Crystals that contain arsenic: density and mean nearest-neighbour distance

In the table, 17 crystals that contain arsenic are given with their density and mean nearest-neighbour distance, which were obtained from LDA calculations in the unnamed plane-wave code. The mean atomic mass is not a calculated result but follows from the formula. Volumes calculated with LDA are usually slightly smaller than measured, which makes the densities slightly too high. These results do not indicate which of the crystals can be made. Some of them have so far existed only on paper.

\begin{tabular}{lrrrr}
\hline
crystal & structure & mean atomic mass (u) & density (g/cm³) & mean nearest-neighbour distance (Å) \\
\hline
AlGa2InAs4 & P-42m & 73 & 5.2 & 2.4593 \\
NiGeAs & half-Heusler & 69 & 7.4 & 2.4631 \\
GaAlAs2 & P3m1 & 62 & 4.6 & 2.4292 \\
ScCuAsCl & R3m & 55 & 4.3 & 2.4091 \\
MgSiAs2 & I-42d & 51 & 3.7 & 2.4021 \\
Nb4AsP3 & Cm & 67 & 7.1 & 2.5159 \\
Al6As3P2N & Cm & 39 & 3.4 & 2.2154 \\
FeAs & zinc blende & 65 & 6.5 & 2.2163 \\
NbAs & I4\_1md & 84 & 8.3 & 2.5879 \\
As2Te3 & C2/m & 107 & 6.6 & 2.7241 \\
SrNbAsS6 & P312 & 50 & 3.6 & 2.4331 \\
Mg6As3P & R-3m & 40 & 3.0 & 2.5880 \\
In5Sb4As & P4/mmm & 114 & 7.7 & 3.1496 \\
Ga5AsP2N2 & R3m & 51 & 5.2 & 2.1129 \\
AlGa2InAsP3 & Cm & 56 & 4.3 & 2.3680 \\
Al3GaIn2As6 & C2/m & 69 & 5.9 & 2.6177 \\
Al2InAs3 & P3m1 & 66 & 4.6 & 2.4588 \\
\hline
\end{tabular}

For In5Sb4As, a mean nearest-neighbour distance of 3.1496 Å is calculated, which is the largest in the table. The smallest mean nearest-neighbour distance is that of Ga5AsP2N2, 2.1129 Å. Crystals with a higher mean atomic mass tend to have a larger mean nearest-neighbour distance as well. An exception is found for FeAs and Mg6As3P: the mean atomic mass of FeAs is higher (65 u against 40 u), yet its mean nearest-neighbour distance is smaller (2.2163 Å against 2.5880 Å).